# Record of distance to the site's neighbours and change in volume per atom for point defects in crystals that contain nitrogen

This entry records the distance to the site's neighbours and change in volume per atom of 13 point defects in crystals that contain nitrogen. The values came from PBEsol calculations run in the unnamed code.

```json
[
  {"crystal": "ZrHfN", "crystal structure": "Cmmm", "defect": "O-doped, cell of 24 atoms", "mean distance to neighbours (Å)": 2.2560, "change in volume (%)": -0.06},
  {"crystal": "HfTiN2", "crystal structure": "C2", "defect": "16.7% Bi", "mean distance to neighbours (Å)": 2.3480, "change in volume (%)": 3.65},
  {"crystal": "MgSiN2", "crystal structure": "Pna2_1", "defect": "6.25% Se", "mean distance to neighbours (Å)": 2.3369, "change in volume (%)": 5.62},
  {"crystal": "Hf3N4", "crystal structure": "I-43d", "defect": "Ti-doped, cell of 28 atoms", "mean distance to neighbours (Å)": 2.2626, "change in volume (%)": -1.17},
  {"crystal": "Ti3Nb2CN4", "crystal structure": "Cm", "defect": "16.7% Ta", "mean distance to neighbours (Å)": 2.1605, "change in volume (%)": -0.02},
  {"crystal": "GaN", "crystal structure": "wurtzite", "defect": "5.56% Cl", "mean distance to neighbours (Å)": 2.4395, "change in volume (%)": 5.59},
  {"crystal": "AcN", "crystal structure": "wurtzite", "defect": "8.33% Si", "mean distance to neighbours (Å)": 2.9911, "change in volume (%)": 3.51},
  {"crystal": "Sc5InN6", "crystal structure": "C2/m", "defect": "C-doped, cell of 24 atoms", "mean distance to neighbours (Å)": 2.2667, "change in volume (%)": 0.90},
  {"crystal": "ZrHfN2", "crystal structure": "P4/mmm", "defect": "6.25% Pb, +1% biaxial strain in the (001) plane", "mean distance to neighbours (Å)": 2.4011, "change in volume (%)": 0.46},
  {"crystal": "WMoN2", "crystal structure": "Pmc2_1", "defect": "Sb-doped, cell of 32 atoms", "mean distance to neighbours (Å)": 2.3422, "change in volume (%)": 2.81},
  {"crystal": "Ta5NbN6", "crystal structure": "Pm", "defect": "Sb-doped, cell of 24 atoms", "mean distance to neighbours (Å)": 2.2359, "change in volume (%)": 1.81},
  {"crystal": "ZrTaNb2N4", "crystal structure": "P3m1", "defect": "V-doped, cell of 32 atoms", "mean distance to neighbours (Å)": 2.1550, "change in volume (%)": -1.07},
  {"crystal": "Zr2Hf3N5", "crystal structure": "R-3m", "defect": "16.7% Sc", "mean distance to neighbours (Å)": 2.2558, "change in volume (%)": -0.45}
]
```

The table showed a tendency for the change in volume per atom to be larger in crystals whose distance to the site's neighbours was larger. Against this tendency, the change in volume per atom of Ti-doped Hf3N4 (-1.17 %) was smaller than that of Ti3Nb2CN4 with 16.7% Ta (-0.02 %), even though Ti-doped Hf3N4 had the larger distance to the site's neighbours (2.2626 Å against 2.1605 Å). Although the distance to the site's neighbours was almost equal for Ti-doped Hf3N4 and Sb-doped Ta5NbN6 (2.2626 Å, 2.2359 Å), the change in volume per atom was -1.17 % for Ti-doped Hf3N4 and 1.81 % for Sb-doped Ta5NbN6. The mean distance to the site's neighbours was 2.1838 Å among the 3 crystals that contain niobium and 2.3900 Å among the rest. The distance to the site's neighbours was largest for AcN with 8.33% Si (2.9911 Å) and smallest for V-doped ZrTaNb2N4 (2.1550 Å).